This screening covers 10 crystals with the cubic Laves structure. For each crystal, the lattice parameter a and elastic constant C44 were computed at the PET-OMAD-S level using UPET 0.3.1.

```
crystal   a (Å)  C44 (GPa)
NaSb2    8.8822      17.09
RbSb2    9.1277      18.33
CsSb2    9.2357      19.42
KSb2     9.0447      20.47
Au2Bi    7.9350      28.87
CaAl2    7.9451      36.07
Cu2Au    6.8014      54.17
LuAl2    7.6722      54.79
V2W      6.9104      77.57
ZrW2     7.5819      80.25
```

The lattice parameter a generally decreases with increasing elastic constant C44. This holds for most, though not necessarily all, of the crystals. CsSb2 and NaSb2 run against this trend. CsSb2 has the higher elastic constant C44 (19.42 GPa against 17.09 GPa). Yet its lattice parameter a is larger, at 9.2357 Å against 8.8822 Å.

ZrW2 and Cu2Au form another exception. The elastic constant C44 of ZrW2 (80.25 GPa) is higher than that of Cu2Au (54.17 GPa). The lattice parameter a of ZrW2 (7.5819 Å) is, however, larger than that of Cu2Au (6.8014 Å). Of the crystals listed, 4 contain antimony. These have a mean elastic constant C44 of 18.83 GPa, compared with 55.29 GPa for the remainder.